PBEsol calculations in the unnamed code supplied the maximum gap near the Fermi level and substitution energy of the 9 point defects in crystals that contain nitrogen in the following table.

| crystal | crystal structure | defect | max. gap near the Fermi level (eV) | substitution energy (eV) |
|---|---|---|---|---|
| GeN2 | Pa-3 | B-doped, cell of 24 atoms | 1.32 | 1.72 |
| ZnGeN2 | Pna2_1 | V-doped, cell of 32 atoms | 2.08 | -0.61 |
| MgCN2 | R-3m | Se-doped, cell of 64 atoms | 2.97 | 5.16 |
| NaNO3 | R-3c | Ge-doped, cell of 30 atoms | 3.05 | 0.21 |
| Si3Ge3N8 | Pm | Ce-doped, cell of 28 atoms | 1.49 | 2.53 |
| Si5GeN8 | Pm | C-doped, cell of 42 atoms | 2.99 | 3.64 |
| ScInN2 | R-3m | Zr-doped, +1.6% biaxial strain in the (0001) plane, cell of 28 atoms | 1.51 | -3.47 |
| GaN | wurtzite | Be-doped, cell of 36 atoms | 2.04 | 1.04 |
| AlN | wurtzite | Ga-doped, +2.4% biaxial strain in the (0001) plane, cell of 72 atoms | 3.55 | 1.76 |

Between substitution energy and maximum gap near the Fermi level the table reveals no consistent trend. The substitution energy ranges from -3.47 eV for Zr-doped ScInN2 to 5.16 eV for Se-doped MgCN2.

All defects are taken as neutral, with energies given for exchange of atoms with the pure elements.